Density, formation energy and volume per atom across a set of crystals of space group R3m that contain tellurium

Calculated values of density, formation energy and volume per atom for 8 crystals of space group R3m that contain tellurium are collected in the table. The calculations used LDA in CP2K 2026.2. The mean atomic mass needs no calculation of the crystal, since the formula fixes it.

| crystal | density (g/cm³) | formation energy (eV/atom) | volume per atom (Å³) | mean atomic mass (u) |
|---|---|---|---|---|
| ScSbTe2S | 5.77 | -0.87 | 26.12 | 90.80 |
| YAsTeSe | 5.95 | -0.67 | 25.84 | 92.60 |
| YSbTeSe | 6.18 | -0.68 | 28.02 | 104.31 |
| InGe2SbTe5 | 6.58 | -0.13 | 28.60 | 113.32 |
| InSbTe3 | 6.77 | -0.20 | 30.40 | 123.88 |
| InGeSbTe4 | 6.80 | -0.16 | 28.59 | 117.09 |
| YBiTeSe | 7.27 | -0.71 | 28.82 | 126.11 |
| Cd2SnPb2Te5 | 7.87 | -0.30 | 29.47 | 139.59 |

The density is highest for Cd2SnPb2Te5 (7.87 g/cm³) and lowest for ScSbTe2S (5.77 g/cm³). The density and the mean atomic mass tend to rise together: a crystal whose density is higher usually has a higher mean atomic mass. Compare InGeSbTe4 with InSbTe3: InGeSbTe4 has the higher density, 6.80 g/cm³ against 6.77 g/cm³, and still its mean atomic mass (117.09 u) is lower than that of InSbTe3 (123.88 u). Step by step down the group, the density goes up: YAsTeSe 5.95 g/cm³, YSbTeSe 6.18 g/cm³, YBiTeSe 7.27 g/cm³. On average, the density is 6.42 g/cm³ for the 5 crystals that contain antimony and 7.03 g/cm³ for the others.